**On the band gap and ionisation energy of films with (010) faces**

Using GPAW 26.7.0 with LDA, we computed band gap and ionisation energy for 14 films with (010) faces. The values follow. The geometries come from an earlier PBE relaxation.

| crystal | crystal structure | film | band gap (eV) | ionisation energy (eV) |
|---|---|---|---|---|
| TiO2(010) | Pbca | 4.6 Å | 3.16 | 8.42 |
| GeSnO4(010) | Pmn2_1 | 9.3 Å | 1.35 | 8.35 |
| HfO2(010) | Pca2_1 | 5.0 Å | 3.31 | 7.62 |
| Si2N2O(010) | Cmc2_1 | 5.5 Å | 2.72 | 6.43 |
| AlH3(010) | Pnnm | 11.1 Å | 2.47 | 6.16 |
| BiSeCl(010) | Pnma | 6.2 Å | 1.42 | 6.01 |
| Ta2O5(010) | – | 13 Å, O at the surface | 0.93 | 5.95 |
| Zn3TeSeS(010) | Cm | 6.1 Å | 1.91 | 5.88 |
| Zn2Hg3Te4Se(010) | Cm | 4.5 Å | 1.63 | 5.42 |
| ZnCdHgTe3(010) | Imm2 | 6.9 Å | 1.05 | 5.35 |
| Pb2O3(010) | P2_1/c | 11.5 Å | 0.78 | 5.26 |
| LiBC5(010) | – | 12 Å, C at the surface | 0.25 | 5.25 |
| Si2P2O(010) | Cmc2_1 | 12.7 Å | 0.99 | 5.21 |
| SiGe(010) | Amm2 | 5.9 Å, H-capped | 1.31 | 4.80 |

Where the band gap is larger, the ionisation energy is usually higher too. Compared with GeSnO4(010), AlH3(010) has a larger band gap (2.47 eV, 1.35 eV) and still a lower ionisation energy (6.16 eV, 8.35 eV). Compared with Ta2O5(010), SiGe(010) too has a larger band gap (1.31 eV to 0.93 eV) and yet a lower ionisation energy (4.80 eV to 5.95 eV). Of all entries, TiO2(010) has the highest ionisation energy, at 8.42 eV, and SiGe(010) the lowest, at 4.80 eV. The 7 crystals that contain oxygen have a mean ionisation energy of 6.75 eV, the others one of 5.55 eV.